### Calculated band gaps of crystals that contain silver

The table lists the band gaps of 8 crystals that contain silver, calculated with HLE17 in VASP. The structures used here were obtained from an earlier relaxation with HSE06. The mean atomic mass is not a calculated result but follows from the chemical formula.

```
crystal     structure  mean atomic mass (u)  band gap (eV)
SrAgBiSe3      P2_1/m                   107            1.3
InAgS2          I-42d                    72            1.5
ScInAg2S4      P222_1                    63            2.1
ScInAg2S4         I-4                    63            2.2
Ba2AgSbO6        I4/m                    60            0.8
Al2Ag2SeS3         C2                    56            2.9
ScAgS2          I-42d                    54            2.3
Ag2MoO4        spinel                    54            3.2
```

Ag2MoO4 has the largest band gap in the table at 3.2 eV, while Ba2AgSbO6 has the smallest at 0.8 eV. A higher mean atomic mass mostly goes with a smaller band gap. InAgS2 departs from this trend: its mean atomic mass of 72 u exceeds the 60 u of Ba2AgSbO6, yet its band gap of 1.5 eV is larger than the 0.8 eV of Ba2AgSbO6.